# The lattice parameter a and density of states near the Fermi level of crystals of space group I4/mmm that contain nickel

Below are the lattice parameter a and density of states near the Fermi level of 10 crystals of space group I4/mmm that contain nickel. None of these numbers comes from experiment. They were all calculated in VASP at the AM05 level.

```
crystal   a (Å)  DOS within 0.2 eV of the Fermi level (states/eV per atom)
LaNi2P2   3.954                                                      0.360
CaNi2P2   3.859                                                      0.423
HfNi2Si2  3.702                                                      0.522
CaNi2Si2  3.944                                                      0.572
ZrNi2Si2  3.724                                                      0.581
NbNi2Si2  3.568                                                      0.586
SrNi2Ge2  4.128                                                      0.635
NiAuSn    4.025                                                      0.653
KNi2Se2   3.880                                                      1.110
Ni        2.888                                                      1.478
```

For SrNi2Ge2 the lattice parameter a is 4.128 Å. No crystal in the table goes above that. For Ni it is 2.888 Å, and none goes below. In this table, knowing the lattice parameter a of a crystal tells you little about its density of states near the Fermi level. The two are not clearly linked.